# Calculated mean nearest-neighbour distance, surface energy, ionisation energy and band gap for films with (100) faces that contain oxygen

This covers 13 films with (100) faces that contain oxygen. For each one the table gives mean nearest-neighbour distance, surface energy, ionisation energy and band gap, calculated with PBEsol in VASP.

```
crystal       crystal structure    film  mean nearest-neighbour distance (Å)  surface energy (J/m²)  ionisation energy (eV)  band gap (eV)
LaCuTeO(100)             P4/nmm  10.3 Å                                2.415                  0.697                    3.19           1.12
RbO(100)                   Immm   6.2 Å                                2.132                  0.442                    2.02           0.79
In2O3(100)                 C2/m   5.8 Å                                2.091                  0.844                    6.39           0.79
HfO2(100)                rutile  12.0 Å                                2.014                  1.418                    7.73           3.98
YTaO4(100)                 P2_1  10.2 Å                                2.000                  1.223                    6.82           2.94
MgZnO2(100)              Pmn2_1   6.5 Å                                1.908                  1.241                    5.78           2.21
ZnO(100)               P4_2/mnm   8.3 Å                                1.892                  0.672                    5.66           1.09
TiO2(100)                rutile   6.9 Å                                1.869                  0.925                    7.82           2.12
SnSiO4(100)              Pmn2_1   8.9 Å                                1.813                  1.383                    6.41           0.52
ZnSiO3(100)                C2/m  17.6 Å                                1.800                  1.714                    6.32           1.47
TiSiO4(100)                Cmmm   6.2 Å                                1.754                  0.585                    7.83           3.19
SiO2(100)              P4_32_12   5.0 Å                                1.632                  0.687                    8.57           5.70
GaPO4(100)                  I-4   9.9 Å                                1.588                  0.915                    8.52           3.25
```

SiO2(100) has the largest band gap, at 5.70 eV. SnSiO4(100) has the smallest, at 0.52 eV. Crystals with a higher ionisation energy mostly have a larger band gap as well. It's a tendency, not a rule. The trend breaks for SnSiO4(100) and LaCuTeO(100). Their ionisation energies are 6.41 eV and 3.19 eV, their band gaps 0.52 eV and 1.12 eV. So SnSiO4(100) has the higher ionisation energy but a smaller band gap. SiO2(100) and GaPO4(100) are close in ionisation energy (8.57 eV, 8.52 eV) but not in band gap (5.70 eV, 3.25 eV).